The table below lists the band gaps of 8 crystals of space group Imm2, which I calculated with HSE06 in VASP. Before these calculations, the structures had been relaxed with another method, namely PBEsol. One column differs from the others: the mean atomic mass is given by the formula, not by the calculations.

| crystal | band gap (eV) | mean atomic mass (u) |
|---|---|---|
| Na3P2NO6 | 3.3 | 20 |
| GaIn4P5 | 1.6 | 68 |
| AlIn2Sb2P | 0.9 | 89 |
| LuScAl2O6 | 5.6 | 37 |
| AlIn2As3 | 1.2 | 80 |
| Zn5TeSe3S | 2.2 | 72 |
| Si2GeSnO8 | 4.5 | 31 |
| In3AsP2 | 1.1 | 80 |

Where the band gap is larger, the mean atomic mass is mostly lower. Compare LuScAl2O6 and Na3P2NO6. The band gap is 5.6 eV for LuScAl2O6 and 3.3 eV for Na3P2NO6, the mean atomic mass 37 u and 20 u. Here the crystal with the larger band gap has the higher mean atomic mass, contrary to the trend. The 3 crystals that contain oxygen have a mean band gap of 4.5 eV, the others one of 1.4 eV. Of the crystals in the table, LuScAl2O6 has the largest band gap (5.6 eV) and AlIn2Sb2P the smallest (0.9 eV).